**Computed values of maximum atomic spin moment and maximum gap near the Fermi level for point defects in crystals that contain gallium**

The following table contains calculated maximum atomic spin moment and maximum gap near the Fermi level for 9 point defects in crystals that contain gallium. The calculations used r2SCAN as implemented in the unnamed plane-wave code. The crystal structures were relaxed beforehand with PBE, a different method from the one used for these values.

| crystal | crystal structure | defect | max. spin moment of an atom (μB) | max. gap near the Fermi level (eV) |
|---|---|---|---|---|
| Ga4In2SeS5 | – | Cd-doped, sheet, cell of 36 atoms | 0.08 | 1.410 |
| Ga2Te2S | Cc | Ga vacancy (next to 1 S and 3 Te), cell of 39 atoms | 0.15 | 0.628 |
| Al3GaO6 | Cm | Ge-doped, cell of 40 atoms | 0.21 | 2.815 |
| ScGaO3 | Cm | Cu interstitial, cell of 31 atoms | 0.24 | 1.068 |
| AlGa2B2N5 | Imm2 | C-doped, cell of 50 atoms | 0.30 | 2.148 |
| AlGa5N6 | Cm | Ga vacancy (site 4 of 5), cell of 23 atoms | 0.55 | 0.728 |
| AlGa3O6 | Cm | Ga vacancy (site 2 of 3), cell of 39 atoms | 0.73 | 2.012 |
| ScGa3O6 | Cm | Ga vacancy (site 1 of 3), cell of 29 atoms | 0.74 | 2.317 |
| GaAlN2 | P3m1 | 12.5% Mn, +2% biaxial strain in the (0001) plane | 3.19 | 1.103 |

Of the crystals listed, GaAlN2 with 12.5% Mn has the largest maximum atomic spin moment (3.19 μB) and Cd-doped Ga4In2SeS5 the smallest (0.08 μB). In this table the maximum atomic spin moment and the maximum gap near the Fermi level show no clear relation. The 3 crystals that contain nitrogen have a mean maximum atomic spin moment of 1.35 μB, the others a mean of 0.36 μB.